Maximum shift of a host atom and density of states near the Fermi level of copper interstitials, calculated values

Using VASP 6.6.1 at the PBE+D3(BJ) level, I obtained the maximum shift of a host atom and density of states near the Fermi level of 8 copper interstitials, as listed below.

| crystal | crystal structure | defect | max. shift of a host atom (Å) | DOS within 0.4 eV of the Fermi level (states/eV per atom) |
|---|---|---|---|---|
| VSe2 | CdI2 type | Cu interstitial, cell of 25 atoms | 0.12 | 0.647 |
| ZrHf4TeSe9 | P3m1 | Cu interstitial, cell of 46 atoms | 0.09 | 0.167 |
| TaMoTe2S2 | P-6m2 | Cu interstitial, cell of 25 atoms | 0.37 | 0.569 |
| TaSnS4 | P2/m | Cu interstitial, cell of 25 atoms | 0.24 | 0.321 |
| PtSeS | P3m1 | Cu interstitial, cell of 28 atoms | 0.22 | 0.272 |
| TaSnSe4 | P-3m1 | Cu interstitial, cell of 25 atoms | 0.33 | 0.376 |
| Zr2Te3Se | P3m1 | Cu interstitial, cell of 25 atoms | 0.08 | 0.343 |
| PtSnSe3S | P3m1 | Cu interstitial, cell of 25 atoms | 0.35 | 0.240 |

No clear tendency links the maximum shift of a host atom to the density of states near the Fermi level among these crystals. I average the maximum shift of a host atom separately: 0.31 Å for the 3 crystals that contain tantalum, and 0.17 Å for the rest. Among these crystals, the maximum shift of a host atom of the Cu interstitial in TaMoTe2S2 is largest, at 0.37 Å, while that of the Cu interstitial in Zr2Te3Se is smallest, at 0.08 Å.